The values of mean nearest-neighbour distance and density below were calculated, not measured. They cover 10 crystals of three elements and were obtained with WC in SIESTA 5.4.2. No calculation was needed for the mean atomic mass. The formula gives it.

| crystal | mean nearest-neighbour distance (Å) | mean atomic mass (u) | density (g/cm³) |
|---|---|---|---|
| BaZrSe3 (cubic perovskite) | 2.815 | 93 | 5.5 |
| Cu2PdSn (Heusler) | 2.667 | 88 | 10.0 |
| In5Sb2As3 (Imm2) | 2.681 | 104 | 5.6 |
| Ge2SiN4 (R3m) | 1.882 | 33 | 5.7 |
| MnCd4S5 (R3m) | 2.491 | 66 | 4.5 |
| MgCd3Se4 (Amm2) | 2.615 | 85 | 5.0 |
| AlInS3 (R3c) | 2.434 | 48 | 4.0 |
| PtTeS (F-43m) | 2.496 | 118 | 8.0 |
| CuBiO3 (R-3c) | 1.948 | 64 | 8.0 |
| InHO2 (Pmn2_1) | 1.441 | 37 | 6.1 |

BaZrSe3 has the largest mean nearest-neighbour distance in the table, at 2.815 Å. InHO2 has the smallest, at 1.441 Å. Sorting by the mean nearest-neighbour distance roughly sorts the crystals by the mean atomic mass as well, in the same direction. The tendency does not hold for BaZrSe3 and PtTeS. BaZrSe3 has a larger mean nearest-neighbour distance (2.815 Å vs. 2.496 Å). Its mean atomic mass is nonetheless lower (93 u vs. 118 u). Consider MnCd4S5 and PtTeS. Their mean nearest-neighbour distance is almost equal, at 2.491 Å and 2.496 Å. Their mean atomic mass is not, at 66 u and 118 u.